Results for crystals of space group F-43m that contain silicon: minimum optical phonon frequency, maximum zone-centre phonon frequency without LO shift and formation energy

For 6 crystals of space group F-43m that contain silicon, the following table gives the minimum optical phonon frequency, maximum zone-centre phonon frequency without LO shift and formation energy as calculated with PET-OMat-S in UPET 0.3.1.

| crystal | min. optical phonon at Γ (cm⁻¹) | max. phonon at Γ, no LO shift (cm⁻¹) | formation energy (eV/atom) |
|---|---|---|---|
| Zr5SiN8 | 33.5 | 779.73 | -1.3961 |
| SiGe5N8 | 143.5 | 814.19 | -0.1181 |
| ZnFeCoSi | 146.4 | 272.18 | 0.0122 |
| BeFeNiSi | 274.7 | 419.73 | -0.4826 |
| CoW2Si | 151.3 | 256.27 | 0.1200 |
| CoRe2Si | 160.2 | 241.24 | 0.0625 |

Where the maximum zone-centre phonon frequency without LO shift is higher, the formation energy is mostly lower. Compared with Zr5SiN8, SiGe5N8 has a higher maximum zone-centre phonon frequency without LO shift, 814.19 cm⁻¹ against 779.73 cm⁻¹, but a formation energy that is higher, -0.1181 eV/atom against -1.3961 eV/atom. CoW2Si has the highest formation energy in the table, 0.1200 eV/atom, and Zr5SiN8 has the lowest, -1.3961 eV/atom. Of the crystals in the table, 3 contain cobalt. Their mean formation energy is 0.0649 eV/atom, that of the others -0.6656 eV/atom.